## Data set on crystals of three elements: volume per atom, basal-plane lattice thermal conductivity at 300 K and Young's modulus

The table below lists the volume per atom, basal-plane lattice thermal conductivity at 300 K and Young's modulus of 6 crystals of three elements, as calculated with PET-MAD-S 1.6 in UPET.

| crystal | volume per atom (Å³) | basal-plane lattice thermal conductivity at 300 K (W/(m K)) | Young's modulus (GPa) |
|---|---|---|---|
| Al2SbAs (P3m1) | 26.192 | 38.7 | 81.34 |
| Zn5Cd2Se7 (R3m) | 24.401 | 6.8 | 62.11 |
| NaMgAs (P4/nmm) | 22.732 | 2.8 | 60.36 |
| CuScO2 (P6_3/mmc) | 12.704 | 20.9 | 140.02 |
| Sc4GaN5 (R-3m) | 10.866 | 11.1 | 338.76 |
| Si3Ge3N8 (R-3m) | 9.031 | 43.3 | 515.09 |

The Young's moduli range from 60.36 GPa for NaMgAs to 515.09 GPa for Si3Ge3N8. In general, the Young's modulus is higher where the basal-plane lattice thermal conductivity at 300 K is higher. This does not hold for Al2SbAs compared with Sc4GaN5. With a higher basal-plane lattice thermal conductivity at 300 K, 38.7 W/(m K) versus 11.1 W/(m K), Al2SbAs nonetheless has a lower Young's modulus, 81.34 GPa versus 338.76 GPa.